The table lists the mean nearest-neighbour distance, work function and density of states near the Fermi level of 12 films with (11-20) faces that contain scandium, as calculated with PBEsol in Quantum ESPRESSO 7.5.

```
crystal	crystal structure	film	mean nearest-neighbour distance (Å)	work function (eV)	DOS within 0.2 eV of the Fermi level (states/eV per atom)
YSc2(11-20)	R-3m	5.0 Å	3.0740	3.01	2.157
YSc(11-20)	WC type	10.3 Å	3.2310	3.05	2.009
Sc4CdPb(11-20)	P-6m2	5.0 Å	3.0001	3.58	1.886
Sc2In(11-20)	P6_3/mmc	7.5 Å	2.9619	3.89	1.404
Sc2V(11-20)	P-6m2	9.4 Å	2.7726	3.78	1.120
ScTaN2(11-20)	P6_3/mmc	4.6 Å	2.0213	3.44	0.564
Sc5Hf2B14(11-20)	–	11 Å, Hf at the surface	1.9997	4.11	0.417
ScBC(11-20)	P6_3/mmc	5.8 Å	1.8736	3.53	0.414
Sc5Zr2B14(11-20)	–	11 Å, Zr at the surface	1.9959	3.84	0.409
ScNb2N3(11-20)	–	9 Å, Sc at the surface	2.1413	2.96	0.393
ScB2(11-20)	–	11 Å, Sc at the surface	1.9785	3.74	0.378
Sc5Al2B14(11-20)	–	11 Å, Al at the surface	1.9790	5.22	0.264
```

The lowest density of states near the Fermi level was calculated for Sc5Al2B14(11-20) and the highest for YSc2(11-20), with values of 0.264 states/eV per atom and 2.157 states/eV per atom respectively. Where the density of states near the Fermi level is higher, the mean nearest-neighbour distance is mostly larger too.

Against the trend, a higher density of states near the Fermi level is found for Sc5Hf2B14(11-20) than for ScNb2N3(11-20) (0.417 states/eV per atom and 0.393 states/eV per atom), whereas the mean nearest-neighbour distance of Sc5Hf2B14(11-20) is smaller: 1.9997 Å, compared with 2.1413 Å. A further exception is found for ScBC(11-20) and Sc5Al2B14(11-20): the density of states near the Fermi level of ScBC(11-20) is higher (0.414 states/eV per atom against 0.264 states/eV per atom), yet its mean nearest-neighbour distance is smaller (1.8736 Å against 1.9790 Å). The mean density of states near the Fermi level is 0.376 states/eV per atom for the 5 crystals that contain boron and 1.362 states/eV per atom for all others.